Calculated density of states near the Fermi level and lattice parameter a of crystals of space group P-6m2 that contain nitrogen

This table contains the density of states near the Fermi level and lattice parameter a of 7 crystals of space group P-6m2 that contain nitrogen. All values were obtained from calculations with revPBE in SIESTA.

```json
[
  {"crystal": "Ti4MoN5", "DOS within 0.2 eV of the Fermi level (states/eV per atom)": 0.791, "a (Å)": 2.90},
  {"crystal": "Cr4MoN5", "DOS within 0.2 eV of the Fermi level (states/eV per atom)": 0.739, "a (Å)": 2.74},
  {"crystal": "W4MoN5", "DOS within 0.2 eV of the Fermi level (states/eV per atom)": 0.586, "a (Å)": 2.88},
  {"crystal": "ZrNbN2", "DOS within 0.2 eV of the Fermi level (states/eV per atom)": 0.400, "a (Å)": 3.09},
  {"crystal": "HfNbN2", "DOS within 0.2 eV of the Fermi level (states/eV per atom)": 0.354, "a (Å)": 3.07},
  {"crystal": "NbVN2", "DOS within 0.2 eV of the Fermi level (states/eV per atom)": 0.318, "a (Å)": 2.91},
  {"crystal": "Sc2TiAgN4", "DOS within 0.2 eV of the Fermi level (states/eV per atom)": 0.197, "a (Å)": 3.65}
]
```

Among these crystals, the lattice parameter a is largest for Sc2TiAgN4 (3.65 Å) and smallest for Cr4MoN5 (2.74 Å). The density of states near the Fermi level and the lattice parameter a tend to move in opposite directions: crystals with a higher density of states near the Fermi level mostly show a smaller lattice parameter a.

The tendency does not hold for ZrNbN2 and NbVN2. The density of states near the Fermi level is 0.400 states/eV per atom for ZrNbN2 and 0.318 states/eV per atom for NbVN2, but the lattice parameter a of ZrNbN2, 3.09 Å, is larger than the 2.91 Å of NbVN2. Separating the 3 crystals that contain molybdenum from the remainder gives mean values of the lattice parameter a of 2.84 Å and 3.18 Å, respectively.